# Values of gap between filled and empty levels and maximum atomic spin moment for point defects in crystals that contain silver

The 8 point defects in crystals that contain silver below are listed with their gap between filled and empty levels and maximum atomic spin moment, computed by PBE in SIESTA.

| crystal | crystal structure | defect | gap between filled and empty levels (eV) | max. spin moment of an atom (μB) |
|---|---|---|---|---|
| CuAgS | Cmcm | Mn-doped, +1.5% biaxial strain in the (001) plane, cell of 24 atoms | 0.26 | 3.7 |
| Cs2CrAgCl6 | P-3m1 | Cs interstitial, cell of 31 atoms | 0.65 | 3.7 |
| ZrCrAgSe4 | P2/m | Co-doped, cell of 28 atoms | 0.15 | 3.0 |
| LiTaNbAgO6 | C2 | Nb interstitial, cell of 31 atoms | 0.15 | 0.5 |
| GaAgO2 | P6_3/mmc | Ga vacancy, cell of 31 atoms | 0.00 | 0.4 |
| ScAgO2 | P6_3/mmc | Sc vacancy, cell of 31 atoms | 0.00 | 0.4 |
| Li2Al3AgO6 | C2/m | Zn-doped, cell of 36 atoms | 0.00 | 0.2 |
| LiAgCl2 | Pmn2_1 | Cl interstitial, +0.5% biaxial strain in the (001) plane, cell of 33 atoms | 0.06 | 0.2 |

Averaged over the 4 crystals that contain oxygen, the gap between filled and empty levels is 0.04 eV. The average over the others is 0.28 eV. Crystals with a larger maximum atomic spin moment tend to have a larger gap between filled and empty levels. A deviation: the Ga vacancy in GaAgO2 has maximum atomic spin moment 0.4 μB and gap between filled and empty levels 0.00 eV, while the Cl interstitial in LiAgCl2 has maximum atomic spin moment 0.2 μB and gap between filled and empty levels 0.06 eV. Although the maximum atomic spin moment of the Ga vacancy in GaAgO2 is larger, its gap between filled and empty levels is smaller.